# Calculated Debye temperature, shear modulus and minimum optical phonon frequency of crystals that contain scandium

For 12 crystals that contain scandium we tabulate the Debye temperature, shear modulus and minimum optical phonon frequency. These are computed results, obtained with SevenNet-0+D3(BJ) using SevenNet.

| crystal | structure | elastic Debye temperature (K) | shear modulus (GPa) | min. optical phonon at Γ (cm⁻¹) |
|---|---|---|---|---|
| LaScSb2O6 | R3m | 211.2 | 13 | -64.11 |
| Sc2Sb2Te5Se | R3m | 162.6 | 13 | 15.54 |
| ScNbAs2 | P-6m2 | 281.5 | 32 | 76.12 |
| ScGaCu2O4 | P-3m1 | 383.2 | 36 | 36.24 |
| Sr2ScTaO6 | C2/m | 388.5 | 47 | 52.74 |
| ScInO3 | R3m | 450.0 | 53 | 105.72 |
| ScGaO3 | C2/m | 527.7 | 59 | 87.85 |
| Sc2AlGaO6 | Cm | 592.0 | 66 | 75.00 |
| Sc3InO6 | Pc | 574.5 | 75 | 102.54 |
| ScAlIn2O6 | C2/m | 547.4 | 80 | 28.47 |
| ScTaO4 | P2_1 | 520.1 | 89 | 105.52 |
| YSc4AlN6 | Cm | 721.1 | 111 | 131.62 |

The highest minimum optical phonon frequency in the table belongs to YSc4AlN6, at 131.62 cm⁻¹, and the lowest to LaScSb2O6, at -64.11 cm⁻¹. There is a tendency, rather than a strict rule, for a higher shear modulus to accompany a higher minimum optical phonon frequency. The trend does not hold for ScAlIn2O6 and ScNbAs2. Although the shear modulus of ScAlIn2O6 is higher (80 GPa against 32 GPa), its minimum optical phonon frequency of 28.47 cm⁻¹ is lower than the 76.12 cm⁻¹ of ScNbAs2. A further exception is Sc2AlGaO6, which has a higher shear modulus than ScInO3 (66 GPa compared with 53 GPa) but a lower minimum optical phonon frequency (75.00 cm⁻¹ compared with 105.72 cm⁻¹).

A word on the signs in the table: any negative frequency should be read as imaginary, which tells us the structure is unstable in this form.